I computed the minimum direct gap and effective hole mass of 7 crystals that contain arsenic at the PBEsol+D3(BJ) level with SIESTA 5.4.2, and the table below summarizes the values. Before these calculations, I relaxed all structures with PBEsol.

```
crystal,structure,minimum direct gap (eV),hole mass (mₑ)
Al2GaIn2As5,R3m,0.326,0.1
AlInAs2,P-4m2,0.749,0.1
GaAlAs2,P-4m2,1.100,0.2
AlBAs2,P-4m2,0.711,0.2
Al3Ga5As4P4,R3m,1.054,0.2
Al2GaAsP2,I-4m2,1.639,0.3
Si2As2O,Cmc2_1,1.260,0.6
```

Al2GaAsP2 has the largest minimum direct gap in the table, at 1.639 eV, while the smallest minimum direct gap, 0.326 eV, belongs to Al2GaIn2As5. Looking at the effective hole masses and minimum direct gaps together, a larger effective hole mass is mostly accompanied by a larger minimum direct gap. This does not hold for AlBAs2 and AlInAs2. Although the effective hole mass of AlBAs2 is larger (0.2 mₑ compared with 0.1 mₑ), its minimum direct gap of 0.711 eV is smaller than the 0.749 eV of AlInAs2.